We calculated the minimum direct gap and volume per atom of 12 crystals that contain indium with rSCAN, running GPAW, and the values are set out in the table below.

```
crystal    structure  minimum direct gap (eV)  volume per atom (Å³)
InBN2            R3m                    1.209                10.469
ScInN2        P4/mmm                    1.404                11.984
YInSi2O7          C2                    4.396                12.441
Ga3InN4        P-43m                    1.385                12.548
InN        rock salt                    1.322                12.557
Ga5InAs6        P3m1                    0.443                23.780
GaIn2AsP2       P3m1                    0.420                24.758
Al2InSbP2      I-4m2                    1.318                24.873
InP         wurtzite                    1.079                25.632
In3AsP2         P3m1                    0.587                26.531
In2AsP         P-4m2                    0.513                26.923
In4As3P        P-43m                    0.292                27.614
```

Of all the crystals listed, In4As3P had the largest volume per atom and InBN2 the smallest. Where the minimum direct gap was larger, the volume per atom was mostly smaller. One exception was Ga3InN4: its minimum direct gap was larger than that of InBN2 (1.385 eV against 1.209 eV), yet its volume per atom, 12.548 Å³, was larger than the 10.469 Å³ of InBN2. For InN and Al2InSbP2, the minimum direct gap was almost the same (1.322 eV and 1.318 eV), while the volume per atom was not (12.557 Å³ and 24.873 Å³).